### Crystals that contain phosphorus and their calculated density of states near the Fermi level, volume per atom and density

Here we collect 18 crystals that contain phosphorus together with their density of states near the Fermi level, volume per atom and density. Every value was calculated with r2SCAN, using VASP 6.6.1.

```
crystal	structure	DOS within 0.2 eV of the Fermi level (states/eV per atom)	volume per atom (Å³)	density (g/cm³)
Mg3P	Cu3Au type	0.37	18.62	2.32
Al2SbP3	P3m1	0.24	23.70	3.14
Sc2PCl	Fmmm	0.69	20.37	3.19
BP	WC type	0.28	10.36	3.35
Zn2PH	P-6m2	0.03	16.01	4.22
AlIn2SbP2	P3m1	0.02	26.78	4.55
Cu3Sb2P4	P-43m	0.51	21.14	4.87
Cu3BiAs2P	P-6m2	0.72	24.52	5.62
ZrNiP2	P4/nmm	0.39	14.46	6.08
Zn2Pb2SbAsP2	P1	0.03	26.63	6.26
ZnAgP	half-Heusler	0.04	17.66	6.40
BaHg2AsP	P4mm	0.10	30.44	7.03
SrPd2AsP	I4mm	0.38	18.77	7.19
MoP	P6_3/mmc	0.42	14.46	7.29
TaNb2P3	I4/mmm	0.74	16.20	7.85
SrPd2BiP	I4mm	0.42	21.92	8.19
TaNb3As2P2	Cm	0.15	16.70	8.35
WP	I4_1md	0.50	14.49	12.31
```

Of all the crystals in the table, TaNb2P3 has the highest density of states near the Fermi level, 0.74 states/eV per atom, and AlIn2SbP2 the lowest, 0.02 states/eV per atom. If we sort the crystals by volume per atom, their density of states near the Fermi level follows no clear pattern. With volumes per atom of 16.01 Å³ and 16.20 Å³, Zn2PH and TaNb2P3 are almost alike in this respect, yet the density of states near the Fermi level is 0.03 states/eV per atom for the one and 0.74 states/eV per atom for the other.